The table holds calculated electron affinity, minimum direct gap and ionisation energy. It covers 13 films with (110) faces. The method is r2SCAN, and the program is VASP 6.6.1. Geometries were taken from an LDA relaxation done beforehand.

| crystal | crystal structure | film | electron affinity (eV) | minimum direct gap (eV) | ionisation energy (eV) |
|---|---|---|---|---|---|
| CdO(110) | zinc blende | 14.2 Å | 5.4 | 0.5 | 5.860 |
| ZrSnS4(110) | Imma | 10.2 Å | 4.9 | 1.5 | 6.404 |
| B5As2P3(110) | – | 8 Å, As at the surface | 4.8 | 1.7 | 5.408 |
| AlSb(110) | zinc blende | 19.5 Å | 4.2 | 1.5 | 5.056 |
| HfO2(110) | rutile | 10.1 Å | 3.9 | 3.5 | 7.261 |
| InSb(110) | – | 11 Å, Sb at the surface | 3.9 | 1.0 | 4.715 |
| In5Bi2Sb3(110) | – | 11 Å, Bi at the surface | 3.6 | 0.9 | 4.315 |
| Pb5SeS4(110) | I4/mmm | 8.8 Å | 3.4 | 1.0 | 4.383 |
| Sc2InN3(110) | I4/mmm | 6.7 Å | 2.4 | 1.8 | 4.129 |
| ScAlN2(110) | P4/mmm | 12.8 Å | 2.1 | 1.6 | 3.660 |
| ZrHfO4(110) | I4_1/a | 7.1 Å | 1.9 | 4.1 | 5.950 |
| CsRb2Cl3(110) | – | 8 Å, Rb at the surface | 0.8 | 5.1 | 5.896 |
| RbBr(110) | CsCl type | 22.4 Å | 0.8 | 4.7 | 5.473 |

A larger minimum direct gap tends to go with a smaller electron affinity. B5As2P3(110) and Pb5SeS4(110) are one exception to this. The minimum direct gap of B5As2P3(110) is larger (1.7 eV against 1.0 eV). Its electron affinity is larger (4.8 eV against 3.4 eV).